Point defects in crystals that contain indium, calculated distance to the site's neighbours, substitution energy and change in volume per atom

The table lists distance to the site's neighbours, substitution energy and change in volume per atom for 7 point defects in crystals that contain indium, calculated with PBE+D3 in CP2K.

```
crystal     crystal structure                      defect  mean distance to neighbours (Å)  substitution energy (eV)  change in volume (%)
In4PN3                  P-43m  Ge-doped, cell of 32 atoms                             2.51                       2.2                  1.10
AlInSbAs                  R3m  Ge-doped, cell of 28 atoms                             2.56                       0.7                 -0.55
InBP2                   P-4m2  Ge-doped, cell of 32 atoms                             2.38                       0.5                 -1.55
GaInS2                    R3m  Zn-doped, cell of 28 atoms                             2.45                       0.5                 -1.03
GaIn2P3                  P3m1  Zn-doped, cell of 24 atoms                             2.38                       0.3                 -2.68
KNa3Al2In2              P-4m2  Sn-doped, cell of 32 atoms                             3.24                       0.1                  0.16
AlInSbP                   R3m  Se-doped, cell of 28 atoms                             2.74                       0.1                  2.05
```

Mean distance to the site's neighbours: 2.85 Å for the 3 crystals that contain aluminium, 2.43 Å for the rest. Crystals with a larger distance to the site's neighbours mostly have a larger change in volume per atom as well. Against this tendency, the distance to the site's neighbours of Ge-doped AlInSbAs exceeds that of Ge-doped In4PN3 (2.56 Å against 2.51 Å), while its change in volume per atom is smaller: -0.55 % against 1.10 %.

Each defect is neutral, and its energy refers to exchange of atoms with the pure elements.